### How films that contain aluminium compare in band gap, electron affinity and ionisation energy

The table below lists the band gap, electron affinity and ionisation energy of 10 films that contain aluminium, all calculated with LDA in GPAW 26.7.0. All calculations start from crystal structures that PBEsol has already relaxed.

| crystal | crystal structure | film | band gap (eV) | electron affinity (eV) | ionisation energy (eV) |
|---|---|---|---|---|---|
| Al2GaSb3(010) | Imm2 | 19.6 Å | 0.6 | 4.12 | 4.7 |
| Al4As3P(10-10) | – | 14 Å, P at the surface | 1.5 | 4.05 | 5.6 |
| Al2InAs2P(100) | I-4m2 | 10.1 Å | 0.6 | 4.72 | 5.3 |
| AlGaO3(001) | C2/m | 11.1 Å | 1.9 | 5.12 | 7.0 |
| GaAlAs2(110) | Pmn2_1 | 7.2 Å | 0.6 | 3.98 | 4.5 |
| Al2O3(100) | C2/m | 22.9 Å | 4.3 | 2.78 | 7.1 |
| AlSb(110) | zinc blende | 17.4 Å | 0.6 | 4.42 | 5.0 |
| AlGaAsP(11-20) | – | 8 Å, P at the surface | 1.1 | 4.48 | 5.6 |
| AlP(11-20) | wurtzite | 13.5 Å | 1.6 | 4.25 | 5.9 |
| Al3Ga5In2N10(11-20) | – | 8 Å, In at the surface | 1.4 | 4.43 | 5.8 |

Knowing the ionisation energy of a crystal here tells us little about its electron affinity.